Table of density of states near the Fermi level and defect formation energy for point defects in crystals that contain platinum

For 8 point defects in crystals that contain platinum, the density of states near the Fermi level and defect formation energy were calculated at the PBEsol level using VASP. The results are collected in the following table.

| crystal | crystal structure | defect | DOS within 0.4 eV of the Fermi level (states/eV per atom) | defect formation energy (eV) |
|---|---|---|---|---|
| PtRhO4 | Cmmm | Rh-on-Pt antisite, cell of 24 atoms | 0.57 | -1.19 |
| CaScPt4 | F-43m | Sc-on-Pt antisite, cell of 24 atoms | 0.62 | -0.26 |
| Co2NiPt | P4/mmm | Co-on-Ni antisite, cell of 32 atoms | 1.17 | 0.07 |
| CuPt2W | P4/mmm | Cu-on-Pt antisite, cell of 32 atoms | 0.47 | 0.88 |
| LaYPt4Si4 | Cmmm | Si-on-Pt antisite (site 1 of 2), cell of 30 atoms | 0.38 | 1.08 |
| Al8CuPtW2 | P4/mmm | W vacancy (next to 8 Al and 2 Pt), cell of 23 atoms | 0.36 | 2.28 |
| Pt2Si | I4/mmm | Pt interstitial, cell of 25 atoms | 0.26 | 2.33 |
| PtSb2 | Pa-3 | Pt-on-Sb antisite, cell of 24 atoms | 0.26 | 3.36 |

In general, the higher the defect formation energy, the lower the density of states near the Fermi level, although the trend is not strict. The trend does not hold for every pair. The Co-on-Ni antisite in Co2NiPt has the higher defect formation energy (0.07 eV against -1.19 eV), yet its density of states near the Fermi level is higher than that of the Rh-on-Pt antisite in PtRhO4 (1.17 states/eV per atom against 0.57 states/eV per atom).